Formation energy, mean nearest-neighbour distance and density for a set of crystals that contain barium

Calculations with PBE in VASP 6.6.1 were carried out for 12 crystals that contain barium. The table gives the resulting formation energy, mean nearest-neighbour distance and density. The mean atomic mass listed in the table is not a calculated result. It follows directly from the chemical formula. It should be recorded that these results do not show which of the crystals can actually be prepared. Some are known only from calculation.

| crystal | structure | formation energy (eV/atom) | mean nearest-neighbour distance (Å) | mean atomic mass (u) | density (g/cm³) |
|---|---|---|---|---|---|
| BaHg | CsCl type | -0.53 | 3.6400 | 169.0 | 7.6 |
| Ba4Zn2Bi2AsP | Cm | -0.82 | 2.9362 | 120.4 | 5.8 |
| BaGa3In4 | P4/mmm | -0.23 | 2.9149 | 100.7 | 6.2 |
| Ba5Si3 | I4/mcm | -0.33 | 3.2269 | 96.4 | 4.2 |
| Ba3Zr2Te3S4 | I4mm | -1.54 | 2.7872 | 92.1 | 4.7 |
| BaSr2Hf4PbO12 | I4/mmm | -3.18 | 2.2404 | 71.3 | 8.2 |
| BaSrPtO4 | I4mm | -1.82 | 2.2010 | 69.1 | 7.5 |
| Ba2TaNbO6 | P4/mmm | -2.90 | 2.2158 | 64.5 | 7.6 |
| BaRu2PbO6 | Imm2 | -1.35 | 2.1382 | 64.3 | 8.2 |
| BaZrNbPbO6 | P4mm | -2.63 | 2.2277 | 62.5 | 7.2 |
| BaV2C2 | P4mm | -0.12 | 2.1551 | 52.6 | 4.8 |
| BaCaTi2O6 | P-6m2 | -2.86 | 2.1468 | 36.9 | 4.4 |

A larger mean nearest-neighbour distance generally goes together with a higher mean atomic mass in this table. Comparing BaZrNbPbO6 with BaSrPtO4 gives a counterexample. The mean nearest-neighbour distance is larger for BaZrNbPbO6 (2.2277 Å against 2.2010 Å), while the mean atomic mass is lower (62.5 u against 69.1 u). The comparison of BaV2C2 with BaRu2PbO6 gives one more exception. BaV2C2 has the larger mean nearest-neighbour distance (2.1551 Å, against 2.1382 Å for BaRu2PbO6), while its mean atomic mass of 52.6 u is nonetheless lower than the 64.3 u found for BaRu2PbO6. Of the crystals in the table, BaHg has the largest mean nearest-neighbour distance (3.6400 Å) and BaRu2PbO6 the smallest (2.1382 Å).